Mean nearest-neighbour distance, Fermi velocity and lattice parameter c across crystals of the NiAs type

11 crystals of the NiAs type listed. Their mean nearest-neighbour distance, Fermi velocity and lattice parameter c were calculated with LAK, run in VASP.

```
crystal  mean nearest-neighbour distance (Å)  mean Fermi velocity (×10⁵ m/s)   c (Å)
PtB                                     2.10                             6.4  3.6871
TiSn                                    2.85                             3.3  6.6979
MoP                                     2.48                             6.0  6.4443
MoN                                     2.20                             6.8  5.7314
MoAs                                    2.58                             5.6  6.7636
CoB                                     1.97                             4.7  3.7668
SiSn                                    2.86                            10.6  6.8204
NbN                                     2.23                             4.2  5.6515
CoSn                                    2.62                             3.5  5.2860
VN                                      2.07                             2.7  5.2100
PdSb                                    2.83                             8.0  5.8246
```

Mean nearest-neighbour distance runs from 1.97 Å for CoB up to 2.86 Å for SiSn. Crystals with a larger lattice parameter c mostly have a larger mean nearest-neighbour distance too. Not without exceptions. Not all pairs follow. For MoP, lattice parameter c is 6.4443 Å and mean nearest-neighbour distance is 2.48 Å. For CoSn, lattice parameter c is 5.2860 Å and mean nearest-neighbour distance is 2.62 Å. So the larger lattice parameter c comes with the smaller mean nearest-neighbour distance here.